Calculated lattice parameter a and band gap of crystals of space group P4_2/mcm

The table lists the lattice parameter a and band gap of 6 crystals of space group P4_2/mcm, calculated with PBEsol in GPAW.

\begin{tabular}{lrr}
\hline
crystal & a (Å) & band gap (eV) \\
\hline
KSbF6 & 5.233 & 5.245 \\
LaAl2BiO6 & 5.319 & 2.825 \\
Rb2TiCu2S4 & 5.535 & 1.596 \\
Cs2TiCu2Se4 & 5.784 & 1.310 \\
GaInTeSe & 8.065 & 0.000 \\
BaRu2PbO6 & 5.590 & 0.000 \\
\hline
\end{tabular}

A larger lattice parameter a mostly goes with a smaller band gap, though not in every case. Cs2TiCu2Se4 runs against this trend: its lattice parameter a is larger than that of BaRu2PbO6 (5.784 Å against 5.590 Å), yet its band gap is larger (1.310 eV against 0.000 eV). The calculations say nothing about whether every one of these crystals can be made. Some are purely hypothetical.